Density, volume per atom and formation energy of crystals that contain tungsten

Using VASP 6.6.1 and rev-vdW-DF2, the density, volume per atom and formation energy were calculated for 10 crystals that contain tungsten. The results are tabulated below. The mean atomic mass given in the table is derived from the composition alone.

\begin{tabular}{lrrrrr}
\hline
crystal & structure & mean atomic mass (u) & density (g/cm³) & volume per atom (Å³) & formation energy (eV/atom) \\
\hline
PtW3S8 & P-6m2 & 83.59 & 7.61 & 18.25 & -0.67 \\
TaWS4 & Pm & 82.17 & 7.39 & 18.46 & -1.08 \\
WMo3Se3S5 & Pm & 72.41 & 6.34 & 18.95 & -0.88 \\
HfWS4 & P-6m2 & 81.76 & 6.88 & 19.73 & -1.16 \\
VW2MoSe8 & P2/m & 95.53 & 7.80 & 20.33 & -0.45 \\
W4Te3Se5 & Cm & 126.08 & 9.29 & 22.53 & -0.35 \\
PtWTe2Se2 & P3m1 & 132.01 & 9.08 & 24.15 & -0.12 \\
V2W2Te7Se & Pm & 120.14 & 8.25 & 24.17 & -0.24 \\
W2Sn2Te3Se5 & P3m1 & 115.23 & 7.66 & 24.97 & -0.12 \\
Zr3WTe7Se & Pm & 119.14 & 6.97 & 28.40 & -0.63 \\
\hline
\end{tabular}

Of all entries, Zr3WTe7Se shows the largest volume per atom (28.40 Å³). At the other end stands PtW3S8, with 18.25 Å³. The volumes per atom and formation energies broadly follow each other: where the volume per atom is larger, the formation energy is mostly higher too.

A case that does not fit is the comparison of HfWS4 (volume per atom 19.73 Å³, formation energy −1.16 eV/atom) with PtW3S8 (volume per atom 18.25 Å³, formation energy −0.67 eV/atom), where the larger volume per atom is accompanied by a lower formation energy. A mean volume per atom of 24.84 Å³ is found for the 5 crystals that contain tellurium, against 19.14 Å³ for all other entries.